Calculations with PW91 in GPAW gave the maximum atomic spin moment and density of states near the Fermi level listed here for 9 crystals of three elements. All calculations use crystal structures relaxed previously with PBEsol.

```json
[
  {"crystal": "Mn2Au3Ir3", "structure": "P-4m2", "max. spin moment of an atom (μB)": 3.70, "DOS within 0.2 eV of the Fermi level (states/eV per atom)": 0.85},
  {"crystal": "MnFePd", "structure": "P3m1", "max. spin moment of an atom (μB)": 3.14, "DOS within 0.2 eV of the Fermi level (states/eV per atom)": 0.89},
  {"crystal": "NbCrO4", "structure": "Cmmm", "max. spin moment of an atom (μB)": 2.58, "DOS within 0.2 eV of the Fermi level (states/eV per atom)": 0.18},
  {"crystal": "MnCrO4", "structure": "Cmmm", "max. spin moment of an atom (μB)": 2.41, "DOS within 0.2 eV of the Fermi level (states/eV per atom)": 0.32},
  {"crystal": "V2TeSe", "structure": "C2/m", "max. spin moment of an atom (μB)": 2.02, "DOS within 0.2 eV of the Fermi level (states/eV per atom)": 0.97},
  {"crystal": "Co5Ni2Pt3", "structure": "P3m1", "max. spin moment of an atom (μB)": 1.87, "DOS within 0.2 eV of the Fermi level (states/eV per atom)": 0.92},
  {"crystal": "In4CoCu3", "structure": "P3m1", "max. spin moment of an atom (μB)": 1.27, "DOS within 0.2 eV of the Fermi level (states/eV per atom)": 0.69},
  {"crystal": "Fe3C2F", "structure": "P-4m2", "max. spin moment of an atom (μB)": 1.09, "DOS within 0.2 eV of the Fermi level (states/eV per atom)": 0.62},
  {"crystal": "Cs2CuF6", "structure": "Fm-3m", "max. spin moment of an atom (μB)": 0.49, "DOS within 0.2 eV of the Fermi level (states/eV per atom)": 0.59}
]
```

The highest density of states near the Fermi level in the table belongs to V2TeSe, at 0.97 states/eV per atom, and the lowest to NbCrO4, at 0.18 states/eV per atom. Here the maximum atomic spin moment shows no consistent relation to the density of states near the Fermi level.